# Band gap and elastic constant C13 of crystals that contain magnesium

12 crystals that contain magnesium. Columns: band gap and elastic constant C13. Values calculated with PBEsol, run in the unnamed code.

| crystal | band gap (eV) | C13 (GPa) |
|---|---|---|
| MgGa2Te4 (I-4) | 1.314 | 25.16 |
| MgSnAsP (R3m) | 0.000 | 26.96 |
| La6MgAl (P4/mmm) | 0.000 | 27.01 |
| MgCd4Te5 (R3m) | 0.862 | 27.40 |
| CaMgSi2Ge2 (R3m) | 0.000 | 32.40 |
| Mg8Te3Se4S (R-3m) | 0.632 | 33.81 |
| MgCdTe2 (P-3m1) | 0.000 | 38.58 |
| MgHgS2 (I-42d) | 1.236 | 52.74 |
| MgZr2N3Cl (P4/mmm) | 0.000 | 54.84 |
| MgGaInS4 (R3m) | 0.964 | 62.16 |
| MgPbO3 (R3c) | 0.996 | 75.49 |
| MgWN2 (P6_3/mmc) | 1.040 | 93.99 |

The elastic constant C13 of La6MgAl (27.01 GPa) is close to that of MgCd4Te5 (27.40 GPa), but their band gap values are 0.000 eV and 0.862 eV. No clear relation between elastic constant C13 and band gap in this table. The 3 crystals that contain sulfur average 0.944 eV in band gap. The others average 0.468 eV.